# Crystals that contain fluorine compared by band gaps

We calculated the band gaps of 7 crystals that contain fluorine with mBJ in VASP, and the results are listed below. The crystal structures had been relaxed beforehand with PBE. Keep in mind that the mean atomic mass column is taken from the formula, not from the calculations.

```
crystal   structure  band gap (eV)  mean atomic mass (u)
TaO2F      P4_2/mmc          3.446                    58
CaLiInF6      P-31c          8.855                    31
Li2SbOF5       P3_1          4.604                    27
NaScF4         R-3m          7.006                    24
SbF3          Fm-3m          4.486                    45
TaO2F        P4/mmm          3.079                    58
KYF4           R-3m          9.182                    34
```

On the whole, crystals with a higher mean atomic mass have a smaller band gap, though not every pair follows this. Not all crystals follow this pattern. The mean atomic mass is higher for KYF4 (34 u) than for Li2SbOF5 (27 u), whereas the band gap of KYF4 (9.182 eV) is larger than that of Li2SbOF5 (4.604 eV).

The mean band gap is 3.710 eV among the 3 crystals that contain oxygen, compared with 7.382 eV among the rest. No crystal here goes above the band gap of KYF4, which is 9.182 eV, or below that of TaO2F (P4/mmm), which is 3.079 eV.